## Point defects in crystals that contain nitrogen: calculated change in volume per atom, density of states near the Fermi level and distance to the site's neighbours

The table below lists the change in volume per atom, density of states near the Fermi level and distance to the site's neighbours of 9 point defects in crystals that contain nitrogen, all of which were calculated with PBEsol in VASP 6.6.1.

\begin{tabular}{lrrrrr}
\hline
crystal & crystal structure & defect & change in volume (\%) & DOS within 0.4 eV of the Fermi level (states/eV per atom) & mean distance to neighbours (Å) \\
\hline
AlGa2AsN2 & P3m1 & C-doped, cell of 24 atoms & -0.246 & 0.108 & 1.985 \\
CrWCN & Pmm2 & 25\% V & 0.828 & 0.350 & 2.101 \\
Ta2Mo2CN3 & P3m1 & 25\% W & 0.104 & 0.312 & 2.196 \\
Hf4AlN3 & P6\_3/mmc & 5.56\% C & 0.328 & 0.211 & 2.224 \\
Zr2NbN3 & P-3m1 & B-doped, cell of 24 atoms & 1.606 & 0.344 & 2.297 \\
NbN & WC type & 5.56\% S & 2.402 & 0.114 & 2.331 \\
ZrHfCN & R3m & 25\% O & 0.071 & 0.246 & 2.341 \\
NbMoN2 & Imm2 & 6.25\% S & 2.881 & 0.421 & 2.354 \\
TaMoCN & R3m & Ge-doped, cell of 28 atoms & 4.369 & 0.394 & 2.505 \\
\hline
\end{tabular}

Among these crystals, Ge-doped TaMoCN has the largest distance to the site's neighbours, at 2.505 Å, while C-doped AlGa2AsN2 has the smallest, at 1.985 Å. As the change in volume per atom becomes larger, the distance to the site's neighbours generally becomes larger as well, though a few crystals may depart from this pattern. The comparison between CrWCN with 25% V and ZrHfCN with 25% O runs the other way. Although the change in volume per atom of CrWCN with 25% V is larger, at 0.828 % against 0.071 %, its distance to the site's neighbours is smaller, at 2.101 Å against 2.341 Å.